## Results for sheets that contain iodine: ionisation energy and band gap

For 10 sheets that contain iodine we calculated the ionisation energy and band gap with PBE+D3(BJ) in GPAW 26.7.0, and the results are in the table below.

| crystal | form | ionisation energy (eV) | band gap (eV) |
|---|---|---|---|
| SrIF | single layer | 6.729 | 4.60 |
| MgI2 | turned 180°, I over I | 6.426 | 3.82 |
| MgCdI4 | 2 layers | 6.244 | 2.30 |
| CdI2 | parallel, I over Cd | 6.256 | 2.23 |
| CuI | 2 layers | 4.721 | 1.82 |
| CrI3 | 2 layers | 5.648 | 1.17 |
| LiAuI4 | 2 layers | 5.990 | 0.64 |
| CdGeI6 | single layer | 6.054 | 0.34 |
| CrI2 | single layer | 4.439 | 0.19 |
| NiI2 | 2 layers | 5.094 | 0.17 |

Of all crystals in the table, SrIF has the highest ionisation energy (6.729 eV) and CrI2 the lowest ionisation energy (4.439 eV). There is a rough trend that the band gap is larger where the ionisation energy is higher. The trend breaks for CdGeI6 and CuI. CdGeI6 has an ionisation energy of 6.054 eV and CuI one of 4.721 eV, yet the band gap is 0.34 eV for CdGeI6 and 1.82 eV for CuI, so smaller for CdGeI6.